# Calculated mean nearest-neighbour distance and formation energy of crystals of space group P4/nmm

The table below lists the mean nearest-neighbour distance and formation energy of 8 crystals of space group P4/nmm. All values were calculated with PET-OMat-S in UPET 0.3.1.

| crystal | mean nearest-neighbour distance (Å) | formation energy (eV/atom) |
|---|---|---|
| KMgP | 2.9051 | -0.6612 |
| SrZn2As2 | 2.7298 | -0.4894 |
| SrCu2Sb2 | 2.7977 | -0.4290 |
| NaZnP | 2.6625 | -0.4174 |
| LiMgBi | 2.9171 | -0.3517 |
| Cu2Sn | 2.6025 | -0.0119 |
| LiZr | 3.0224 | 0.0796 |
| CuMo | 2.5781 | 0.2377 |

In this table, the mean nearest-neighbour distance and the formation energy show no clear relation to each other. At 3.0224 Å, the mean nearest-neighbour distance of LiZr is the largest in this set, while CuMo has the smallest mean nearest-neighbour distance, 2.5781 Å.